Table of elastic constant C44, minimum optical phonon frequency and elastic constant C12 for crystals that contain beryllium

Calculated values of elastic constant C44, minimum optical phonon frequency and elastic constant C12 are given below for 13 crystals that contain beryllium. All were obtained with MACE-MPA-0 in MACE 0.3.16.

```
crystal,C44 (GPa),min. optical phonon at Γ (cm⁻¹),C12 (GPa)
BeNiCu2 (P4/mmm),103.32,149,156
BeCoNiGe (F-43m),102.60,186,176
Be3HgO4 (I-42m),84.68,141,123
BeCuO2 (I-42d),74.91,66,155
Be3PbO4 (P-62c),42.75,33,115
ZnBe3Se2S2 (P3m1),36.18,66,54
Be4InAu3 (R3),33.21,61,116
Be4CdTeS4 (R3m),27.14,42,42
Be4TeS7 (F-43m),26.71,-67,35
BeHgS2 (R3m),23.44,67,40
BeReN2 (P6_3/mmc),19.60,-242,1296
Be2GeSnBi4 (I-4),14.58,37,35
Mn2BeSeS2 (P3m1),9.98,35,19
```

Crystals with a higher minimum optical phonon frequency tend to have a higher elastic constant C44 as well, though not without exceptions. The tendency does not hold for BeHgS2 compared with Be3PbO4. With minimum optical phonon frequency values of 67 cm⁻¹ and 33 cm⁻¹, their elastic constants C44 are 23.44 GPa and 42.75 GPa, so the elastic constant C44 of BeHgS2 is lower. For Be2GeSnBi4, a higher minimum optical phonon frequency is obtained than for Be4TeS7 (37 cm⁻¹ against -67 cm⁻¹). Even so, the elastic constant C44 of Be2GeSnBi4 (14.58 GPa) is lower than that of Be4TeS7 (26.71 GPa), so this pair runs counter to the tendency as well. Negative entries in the phonon frequency table stand for imaginary frequencies, which indicate that the structure is not stable in the form given.